Calculated outward shift of the neighbours, maximum shift of a host atom and gap between filled and empty levels of sulfur vacancies in crystals that contain sulfur

The table below lists the outward shift of the neighbours, maximum shift of a host atom and gap between filled and empty levels of 12 sulfur vacancies in crystals that contain sulfur, calculated with GFN1-xTB in tblite 0.8.0.

| crystal | crystal structure | defect | mean outward shift of neighbours (Å) | max. shift of a host atom (Å) | gap between filled and empty levels (eV) |
|---|---|---|---|---|---|
| W2Mo2SeS7 | Cm | S vacancy (site 1 of 7), cell of 23 atoms | -0.06 | 0.10 | 0.19 |
| WSeS | P-3m1 | S vacancy, cell of 23 atoms | -0.06 | 0.07 | 0.21 |
| W2MoSeS5 | – | S vacancy (site 3 of 5), sheet, cell of 26 atoms | -0.09 | 0.17 | 1.13 |
| TiS2 | Fd-3m | S vacancy, cell of 23 atoms | 0.35 | 0.39 | 0.00 |
| WMoSe3S | P3m1 | S vacancy, cell of 23 atoms | -0.06 | 0.07 | 0.11 |
| W4Se5S3 | Cm | S vacancy (site 1 of 3), cell of 23 atoms | -0.06 | 0.12 | 0.34 |
| WMoS4 | P-6m2 | S vacancy (next to 3 Mo), +2.25% biaxial strain in the (0001) plane, cell of 23 atoms | -0.09 | 0.14 | 0.29 |
| W3Se2S4 | P3m1 | S vacancy (site 1 of 4), cell of 35 atoms | -0.06 | 0.07 | 0.28 |
| W2MoS6 | – | S vacancy (next to 2 Mo and 1 W), sheet, cell of 26 atoms | -0.09 | 0.17 | 1.11 |
| WMoSe2S2 | P-6m2 | S vacancy, cell of 23 atoms | -0.05 | 0.07 | 0.11 |
| W2Se3S | P3m1 | S vacancy, cell of 23 atoms | -0.06 | 0.07 | 0.14 |
| ZrSeS | Imma | S vacancy, cell of 23 atoms | -0.07 | 0.09 | 0.15 |

A larger gap between filled and empty levels tends to go with a smaller outward shift of the neighbours, although the relation is not strict. The tendency does not hold for the S vacancy in W4Se5S3 and the S vacancy in ZrSeS: the S vacancy in W4Se5S3 has the larger gap between filled and empty levels of the two, 0.34 eV against 0.15 eV, but its outward shift of the neighbours, -0.06 Å, is larger than that of the S vacancy in ZrSeS, -0.07 Å. Values of the gap between filled and empty levels extend from 1.13 eV in the case of the S vacancy in W2MoSeS5 to 0.00 eV in the case of the S vacancy in TiS2.